Here is a table of 12 crystals that contain nickel with their mean nearest-neighbour distance, Young's modulus and maximum zone-centre phonon frequency without LO shift, all calculated with MACE-MPA-0 in MACE.

| crystal | mean nearest-neighbour distance (Å) | Young's modulus (GPa) | max. phonon at Γ, no LO shift (cm⁻¹) |
|---|---|---|---|
| Co2NiRh (Pmm2) | 2.52 | 259.88 | 252 |
| Fe7NiPt8 (Cmmm) | 2.69 | 223.65 | 241 |
| Fe2Co3Ni2Pd (Pmm2) | 2.52 | 221.89 | 235 |
| Co3Ni4Cu (P3m1) | 2.48 | 220.19 | 274 |
| Al4Ni3Pt (R3) | 2.45 | 193.04 | 355 |
| Fe3Co2Ni2 (Cm) | 2.43 | 165.66 | 269 |
| NiPt7Si5Ge3 (Pm) | 2.43 | 157.99 | 362 |
| TaNiSi4 (R-3m) | 2.36 | 157.62 | 381 |
| Zr2HfNiSi4 (Pm) | 2.48 | 142.62 | 395 |
| CaNi3C (Pm-3m) | 2.14 | 111.63 | 410 |
| NbNiMo2 (Heusler) | 2.69 | 96.07 | 184 |
| CoNiRu2Si8 (R3m) | 2.37 | 57.43 | 359 |

If you compare maximum zone-centre phonon frequencies without LO shift and mean nearest-neighbour distances, the crystals with the higher maximum zone-centre phonon frequencies without LO shift mostly have the smaller mean nearest-neighbour distances. Zr2HfNiSi4 goes against this. Its maximum zone-centre phonon frequency without LO shift is higher than that of Fe3Co2Ni2 (395 cm⁻¹ against 269 cm⁻¹), yet its mean nearest-neighbour distance is larger (2.48 Å against 2.43 Å).

One caveat: whether all of these crystals can be made is not something this kind of calculation answers, and some exist only on paper.